Table of gap between filled and empty levels and maximum atomic spin moment for point defects in crystals that contain silicon

The gap between filled and empty levels and maximum atomic spin moment below were calculated for 6 point defects in crystals that contain silicon with r2SCAN+D3(BJ), using the unnamed plane-wave code. Relaxation of the structures was done earlier with PBEsol, not with the method used here.

```
crystal    crystal structure                        defect  gap between filled and empty levels (eV)  max. spin moment of an atom (μB)
Y2SiGeO7                  Cm  Si vacancy, cell of 54 atoms                                       1.5                               1.1
ThHfSi2O8              I-4m2     F-doped, cell of 36 atoms                                       0.8                               0.2
Si2N2O                Cmc2_1  Si vacancy, cell of 29 atoms                                       0.6                               0.6
SiGeO4                C222_1    In-doped, cell of 24 atoms                                       0.0                               0.2
SiGeSn2O8                 P2    In-doped, cell of 48 atoms                                       0.0                               0.1
Mg2HfSiO6                 R3    Ga-doped, cell of 40 atoms                                       0.0                               0.1
```

Where the gap between filled and empty levels is larger, the maximum atomic spin moment is usually larger too. F-doped ThHfSi2O8 and the Si vacancy in Si2N2O are an exception. With 0.8 eV against 0.6 eV, F-doped ThHfSi2O8 has the larger gap between filled and empty levels, yet its maximum atomic spin moment of 0.2 μB is smaller than the 0.6 μB of the Si vacancy in Si2N2O.